## Point defects in crystals that contain phosphorus: maximum shift of a host atom and defect formation energy

Calculations with PBEsol in Quantum ESPRESSO gave maximum shift of a host atom and defect formation energy for 8 point defects in crystals that contain phosphorus, as tabulated below.

```
crystal  crystal structure                                      defect  max. shift of a host atom (Å)  defect formation energy (eV)
NbPO5               P4/nmm  O vacancy (next to 1 Nb), cell of 27 atoms                           0.33                          5.87
B6P5N                   Cm   P vacancy (site 3 of 3), cell of 35 atoms                           0.19                          4.89
B5As2P3                R3m            B interstitial, cell of 41 atoms                           0.78                          4.86
Ca4SbPO               I4mm  Ca vacancy (6-fold site), cell of 34 atoms                           0.53                          4.11
In4As3P                R3m  In vacancy (site 3 of 4), cell of 31 atoms                           0.54                          3.75
AlP               wurtzite                 P vacancy, cell of 35 atoms                           0.35                          2.85
InP               wurtzite            P interstitial, cell of 37 atoms                           1.25                          2.63
Y2PCl3              P4/mmm                 P vacancy, cell of 23 atoms                           0.18                          1.71
```

No clear link between maximum shift of a host atom and defect formation energy appears in these data.

Defect energies are given for neutral defects, with atoms exchanged with the pure elements.